## Films with (100) faces: minimum direct gap, surface energy and electron affinity

The table below lists the minimum direct gap, surface energy and electron affinity of 7 films with (100) faces, all calculated with HSE06 in VASP 6.6.1.

| crystal | crystal structure | film | minimum direct gap (eV) | surface energy (J/m²) | electron affinity (eV) |
|---|---|---|---|---|---|
| ScHfTaO6(100) | P4_2nm | 9.6 Å | 5.29 | 1.2 | 3.58 |
| SrAlGaSe4(100) | P4/nbm | 11.5 Å | 3.20 | 0.2 | 3.57 |
| SiO2(100) | rutile | 8.4 Å | 6.83 | 1.2 | 3.20 |
| Cu2SiS3(100) | Cmc2_1 | 16.2 Å | 3.03 | 0.2 | 3.16 |
| HfO2(100) | P2_1/c | 15.1 Å | 5.30 | 1.8 | 3.00 |
| TeO2(100) | P4_12_12 | 12.1 Å | 4.12 | 0.4 | 2.33 |
| Ba2SrS3(100) | Immm | 11.0 Å | 2.72 | 0.8 | 1.62 |

Among the 4 crystals that contain oxygen, the surface energy averages 1.1 J/m², while the other crystals average 0.4 J/m². As a rough guide, the crystals whose surface energy is higher are mostly also the ones whose minimum direct gap is larger. An example that does not fit is Ba2SrS3(100), whose surface energy of 0.8 J/m² is higher than the 0.2 J/m² of SrAlGaSe4(100), while its minimum direct gap, at 2.72 eV, is smaller than the 3.20 eV of SrAlGaSe4(100).